# Calculated minimum direct gap and formation energy of crystals of three elements

The following table holds results for 11 crystals of three elements, namely their minimum direct gap and formation energy. These were computed with PBE in VASP.

\begin{tabular}{lrr}
\hline
crystal & minimum direct gap (eV) & formation energy (eV/atom) \\
\hline
InAlN2 (C2/m) & 1.4 & -0.25 \\
Al2Ga3As5 (Imm2) & 0.7 & -0.40 \\
Al3AsP2 (Imm2) & 1.6 & -0.58 \\
Cd5Se4S (R3m) & 0.5 & -0.62 \\
Sr2PH (P3m1) & 1.7 & -0.79 \\
ScCuS2 (Pmn2\_1) & 0.7 & -1.10 \\
Li7InO4 (C2/m) & 1.3 & -1.43 \\
KSrCl3 (P4/mbm) & 4.7 & -2.27 \\
SiP2O7 (P6\_3/m) & 5.8 & -2.31 \\
Lu3NbO7 (Cmmm) & 2.6 & -3.24 \\
LaY3O6 (R3) & 4.5 & -3.52 \\
\hline
\end{tabular}

The formation energy ranges from −3.52 eV/atom for LaY3O6 to −0.25 eV/atom for InAlN2. The minimum direct gap mostly runs against the formation energy, so that a higher formation energy tends to come with a smaller minimum direct gap. Cd5Se4S and InAlN2 are one counterexample. The formation energy of InAlN2 (−0.25 eV/atom) is higher than that of Cd5Se4S (−0.62 eV/atom), but the minimum direct gap of InAlN2 (1.4 eV) is larger than that of Cd5Se4S (0.5 eV). If only the 4 crystals that contain oxygen are considered, the mean formation energy is −2.62 eV/atom. The remaining crystals give a mean of −0.86 eV/atom.